# Magnesium vacancies: outward shift of the neighbours and maximum shift of a host atom

Here we collect 7 magnesium vacancies and list their outward shift of the neighbours and maximum shift of a host atom. All values were calculated with PBEsol, using VASP.

```
crystal	crystal structure	defect	mean outward shift of neighbours (Å)	max. shift of a host atom (Å)
MgSi2	R-3m	Mg vacancy, cell of 47 atoms	-0.072	0.198
MgIn2	C2/m	Mg vacancy, cell of 26 atoms	-0.042	0.055
MgAg	P3m1	Mg vacancy (site 1 of 6), cell of 47 atoms	-0.021	0.052
Li11Mg	P-6m2	Mg vacancy, cell of 47 atoms	-0.009	0.024
CaMgSi	Pnma	Mg vacancy, cell of 23 atoms	0.052	0.227
MgTaNbO6	P-42_1m	Mg vacancy, cell of 35 atoms	0.095	0.146
KMgH3	cubic perovskite	Mg vacancy, cell of 39 atoms	0.128	0.128
```

The largest maximum shift of a host atom in the table belongs to the Mg vacancy in CaMgSi, at 0.227 Å, and the smallest to the Mg vacancy in Li11Mg, at 0.024 Å. In this table there is no clear relation between outward shift of the neighbours and maximum shift of a host atom.